# Worked example: band gap and formation energy of crystals of space group R-3m that contain oxygen

The following table collects the band gap and formation energy for 13 crystals of space group R-3m that contain oxygen. Every entry comes from a calculation with r2SCAN in VASP.

```
crystal     band gap (eV)  formation energy (eV/atom)
Al6O                 0.00                       -0.52
RbBiO2               1.09                       -1.36
LiBiO2               1.54                       -1.40
NaBiO2               1.31                       -1.41
ScAlSiO              0.00                       -1.57
Li3Fe3PtO8           0.60                       -1.64
Mg4Cu3O7             0.00                       -1.97
LaCdPO               1.61                       -2.02
MgCoO2               0.84                       -2.08
CaLaPO               2.34                       -2.32
Ca2HgB2O6            1.68                       -2.44
Ca3As2O8             4.88                       -2.50
Sc4CuAg3O8           2.30                       -2.54
```

Compare Ca3As2O8 and Sc4CuAg3O8. Their formation energy is nearly the same (-2.50 eV/atom and -2.54 eV/atom), but their band gap differs clearly: 4.88 eV against 2.30 eV. Here the two properties run against each other: where the formation energy is higher, the band gap is usually smaller. Compare RbBiO2 and Mg4Cu3O7. RbBiO2 has the higher formation energy, -1.36 eV/atom against -1.97 eV/atom. But its band gap, 1.09 eV, is larger than the 0.00 eV of Mg4Cu3O7.

Some of the crystals in this list exist only on paper. Calculations of this kind do not settle whether all of them can be made.